The table below lists the minimum direct gap, energy above the bulk, mean nearest-neighbour distance and ionisation energy of 10 sheets that contain sulfur, all calculated with r2SCAN+D3(BJ) in the unnamed code.

```
crystal            form  minimum direct gap (eV)  energy above the bulk (J/m²)  mean nearest-neighbour distance (Å)  ionisation energy (eV)
Bi2S2O     single layer                      1.2                           0.6                                2.489                   5.084
TiS3           3 layers                      0.5                           0.4                                2.243                   5.575
HfTiSe2S2      3 layers                      0.3                           0.4                                2.497                   5.867
ZrHf2TiS8      2 layers                      0.9                           0.4                                2.496                   6.558
ZrHfS4         3 layers                      1.5                           0.3                                2.545                   6.722
ZrHfSn2S8  single layer                      1.9                           0.3                                2.539                   6.928
HfSn3S8    single layer                      1.3                           0.3                                2.565                   7.135
InS            3 layers                      1.5                           0.3                                2.523                   6.197
ZnGa2S4        2 layers                      1.8                           0.3                                2.270                   5.479
GaS        single layer                      3.3                           0.3                                2.327                   6.470
```

The ionisation energy ranges from 5.084 eV for Bi2S2O up to 7.135 eV for HfSn3S8. In general, a larger mean nearest-neighbour distance goes along with a higher ionisation energy in this set. This is not without exceptions. Bi2S2O, whose mean nearest-neighbour distance of 2.489 Å is larger than that of TiS3 (2.243 Å), has an ionisation energy of 5.084 eV, which is lower than the 5.575 eV of TiS3. For the 5 crystals that contain hafnium, the mean ionisation energy comes to 6.642 eV, and for the others to 5.761 eV.